VASP calculations at the PBE+rVV10L level were carried out for 7 crystals of space group Pc, and the resulting band gaps are tabulated below. The geometries used here had been relaxed with PBEsol. Mean atomic masses are obtained from the formulas alone and were not calculated.

```
crystal   band gap (eV)  mean atomic mass (u)
NaCuI2O6            1.2                 43.63
TaNbP2              0.0                 83.95
TiVO4               0.0                 27.13
NaLiI2O6            2.2                 37.97
ZrHfO4              4.0                 55.62
NaAgI2O6            2.1                 48.07
TaAlO4              3.3                 45.32
```

No systematic connection is found between the band gap and the mean atomic mass of the crystals listed.